We calculated the Debye temperature, longitudinal speed of sound, bulk modulus and electronic permittivity of 6 crystals that contain oxygen with PBEsol, using VASP. The results are listed below.

```json
[
  {"crystal": "MoPbO4", "structure": "I4_1/a", "elastic Debye temperature (K)": 267.3, "longitudinal speed of sound (km/s)": 4.0, "bulk modulus (GPa)": 74.68, "electronic relative permittivity": 5.5},
  {"crystal": "Mg2Pt3O8", "structure": "R-3m", "elastic Debye temperature (K)": 336.1, "longitudinal speed of sound (km/s)": 4.9, "bulk modulus (GPa)": 141.11, "electronic relative permittivity": 5.9},
  {"crystal": "ScIn3O6", "structure": "R3", "elastic Debye temperature (K)": 461.6, "longitudinal speed of sound (km/s)": 6.3, "bulk modulus (GPa)": 171.10, "electronic relative permittivity": 4.8},
  {"crystal": "In2Si2O7", "structure": "C2/m", "elastic Debye temperature (K)": 518.7, "longitudinal speed of sound (km/s)": 7.0, "bulk modulus (GPa)": 161.59, "electronic relative permittivity": 3.5},
  {"crystal": "LiScO2", "structure": "Pnma", "elastic Debye temperature (K)": 571.4, "longitudinal speed of sound (km/s)": 7.3, "bulk modulus (GPa)": 98.13, "electronic relative permittivity": 3.8},
  {"crystal": "Sc2O3", "structure": "C2/m", "elastic Debye temperature (K)": 566.5, "longitudinal speed of sound (km/s)": 7.8, "bulk modulus (GPa)": 155.54, "electronic relative permittivity": 4.7}
]
```

- The Debye temperature and the longitudinal speed of sound tend to rise together: a higher Debye temperature usually comes with a higher longitudinal speed of sound.
- The tendency does not hold for LiScO2 and Sc2O3. Although LiScO2 has a higher Debye temperature (571.4 K against 566.5 K), its longitudinal speed of sound of 7.3 km/s is lower than the 7.8 km/s of Sc2O3.
- For the 3 entries that contain scandium, the mean Debye temperature comes to 533.2 K. The other entries average 374.0 K.
- Of all entries, LiScO2 has the highest Debye temperature (571.4 K) and MoPbO4 the lowest Debye temperature (267.3 K).